# Mean nearest-neighbour distance, maximum zone-centre phonon frequency without LO shift and minimum optical phonon frequency across crystals of space group R3m

For 9 crystals of space group R3m, the mean nearest-neighbour distance, maximum zone-centre phonon frequency without LO shift and minimum optical phonon frequency given here were computed with r2SCAN, using GPAW. Unlike the other columns, the mean atomic mass comes from the formula alone and not from the calculations.

| crystal | mean nearest-neighbour distance (Å) | max. phonon at Γ, no LO shift (cm⁻¹) | mean atomic mass (u) | min. optical phonon at Γ (cm⁻¹) |
|---|---|---|---|---|
| Si6GeSn | 2.4090 | 482.21 | 44.98 | 96.4 |
| CrCuS2 | 2.2863 | 405.86 | 44.92 | 80.5 |
| SiGe3 | 2.4192 | 402.59 | 61.49 | 74.1 |
| GaAlAs2 | 2.4589 | 363.88 | 61.64 | 70.8 |
| Si2GeSn | 2.4587 | 391.66 | 61.88 | 65.7 |
| Al2SbAs | 2.5199 | 360.93 | 62.66 | 64.8 |
| Zn2TeSe | 2.4967 | 210.09 | 84.33 | 49.0 |
| ZnCdTe2 | 2.6900 | 171.40 | 108.25 | 35.9 |
| NbAu3Te3Se | 2.6192 | 270.17 | 143.20 | 34.7 |

On the whole, the mean atomic mass follows the mean nearest-neighbour distance. Where the mean nearest-neighbour distance is larger, the mean atomic mass is usually higher too. Among the crystals that break the pattern are GaAlAs2 and Si2GeSn, where a larger mean nearest-neighbour distance for GaAlAs2 (2.4589 Å against 2.4587 Å) goes with a lower mean atomic mass (61.64 u against 61.88 u). The largest mean nearest-neighbour distance in the set belongs to ZnCdTe2 (2.6900 Å), and the smallest belongs to CrCuS2 (2.2863 Å).